Consider the following 9 crystals that contain germanium. Their effective hole mass, band gap and effective electron mass were calculated using VASP 6.6.1 at the LDA level, and the results are given in the table. The crystal structures had been relaxed beforehand with rVV10.

```
crystal     structure  hole mass (mₑ)  band gap (eV)  electron mass (mₑ)
Ge4PbTe4S         R3m             0.3            0.7                 0.2
Ge4SnTe4S         R3m             0.3            0.6                 0.3
MgGeSn2O4          Pm             1.1            1.0                 0.4
GeSnO2         Cmc2_1             1.1            1.4                 0.4
Ge2BrN         Pmn2_1             0.4            0.9                 0.5
MgGeO2         P4/nmm             1.1            1.4                 0.5
ZnGeO2         P4/nmm             0.9            1.1                 0.5
HfGe3Sn2O9       P4mm             1.5            1.5                 0.5
HfTi2Ge3O9       P4mm             0.7            1.5                 1.1
```

If we group together the 6 crystals that contain oxygen, their band gaps average 1.3 eV. The other crystals average 0.7 eV. The band gap and the effective hole mass broadly rise together: the crystals with a larger band gap are, for the most part, those with a larger effective hole mass. This does not hold for every pair. Although the band gap of HfTi2Ge3O9 (1.5 eV) is larger than that of MgGeSn2O4 (1.0 eV), the effective hole mass of HfTi2Ge3O9 is smaller: 0.7 mₑ against 1.1 mₑ.